For 12 crystals of space group Amm2, volume per atom and density were calculated with PBE using VASP. The results are tabulated below. The mean atomic mass column follows directly from each formula and was not calculated.

\begin{tabular}{lrrr}
\hline
crystal & volume per atom (Å³) & density (g/cm³) & mean atomic mass (u) \\
\hline
HfN & 12.0 & 13.31 & 96.25 \\
Ta2PbO3 & 15.4 & 11.08 & 102.85 \\
Ag9Ru7 & 15.9 & 10.94 & 104.90 \\
Ga4SbAs3 & 25.3 & 5.12 & 78.18 \\
NbFe2N3 & 13.4 & 5.10 & 41.10 \\
In2S & 34.4 & 4.21 & 87.23 \\
ScAl3 & 17.3 & 3.02 & 31.48 \\
SiB6 & 8.6 & 2.57 & 13.28 \\
NaCl & 21.5 & 2.26 & 29.22 \\
KYMg6 & 27.7 & 2.06 & 34.23 \\
KMg6Si & 25.9 & 1.71 & 26.63 \\
AlH5 & 8.6 & 1.03 & 5.34 \\
\hline
\end{tabular}

In this set, the mean atomic mass does not follow the volume per atom in any clear way.

With PBE, volumes usually come out slightly large and densities correspondingly slightly low.